The following values of maximum gap near the Fermi level and maximum atomic spin moment were calculated for 10 point defects in crystals that contain aluminium with PW91, using GPAW. All structures were relaxed with PBE before these calculations.

| crystal | crystal structure | defect | max. gap near the Fermi level (eV) | max. spin moment of an atom (μB) |
|---|---|---|---|---|
| AlF3 | Cmcm | Sn-doped, cell of 24 atoms | 3.53 | 0.4 |
| Al3GaO6 | R3 | Hg-doped, cell of 40 atoms | 3.24 | 0.2 |
| GaAlN2 | P3m1 | Al vacancy, cell of 35 atoms | 2.01 | 0.2 |
| AlGa3O6 | R3 | Al vacancy, cell of 39 atoms | 2.76 | 0.2 |
| CsAlO2 | Fd-3m | Al interstitial, cell of 33 atoms | 1.68 | 0.1 |
| Al3GaB2N6 | Cm | Al interstitial, cell of 37 atoms | 1.13 | 0.1 |
| Ga3AlN4 | Cm | Ga vacancy (site 3 of 6), cell of 31 atoms | 0.95 | 0.3 |
| Al3Ga2InN6 | Cm | Ga vacancy (site 2 of 2), cell of 35 atoms | 1.36 | 0.2 |
| Al2AsP | P-4m2 | Ti-doped, cell of 32 atoms | 0.88 | 0.7 |
| AlGaSbAs | R3m | Al-on-As antisite, cell of 28 atoms | 0.56 | 0.0 |

No consistent relation between the maximum gap near the Fermi level and the maximum atomic spin moment is apparent here. The maximum gap near the Fermi level ranges from 0.56 eV for the Al-on-As antisite in AlGaSbAs to 3.53 eV for Sn-doped AlF3. The mean maximum gap near the Fermi level is 2.56 eV among the 3 crystals that contain oxygen and 1.49 eV among the others.